Formation energy and shear modulus of crystals that contain scandium

For 9 crystals that contain scandium, the formation energy and shear modulus listed here come from calculations with MACE-MPA-0, carried out in MACE.

| crystal | structure | formation energy (eV/atom) | shear modulus (GPa) |
|---|---|---|---|
| CsRbKScH6 | F-43m | −0.34 | 12.16 |
| ScAu2BiO4 | P-3m1 | −1.53 | 26.92 |
| LaY2ScSi4O14 | C2 | −3.35 | 48.55 |
| Sc3BBi | Pm-3m | −0.54 | 50.08 |
| Sc2NbO5 | Cmc2_1 | −3.28 | 51.14 |
| ScVAl2 | Pmmm | −0.25 | 51.32 |
| LuScO3 | R-3c | −3.55 | 57.45 |
| YSc2GaN4 | P4/mmm | −1.32 | 109.25 |
| Sc3Ga2InN6 | C2/m | −0.88 | 109.93 |

At one end of the range stands ScVAl2, whose formation energy of −0.25 eV/atom is the highest here. At the other end is LuScO3, with −3.55 eV/atom. The shear modulus and the formation energy show no clear connection in this table. A mean formation energy of −2.93 eV/atom for the 4 crystals that contain oxygen stands against −0.67 eV/atom for all the others.

Whether all of these crystals can be produced is a question such calculations leave open. Some of them are, for now, purely hypothetical.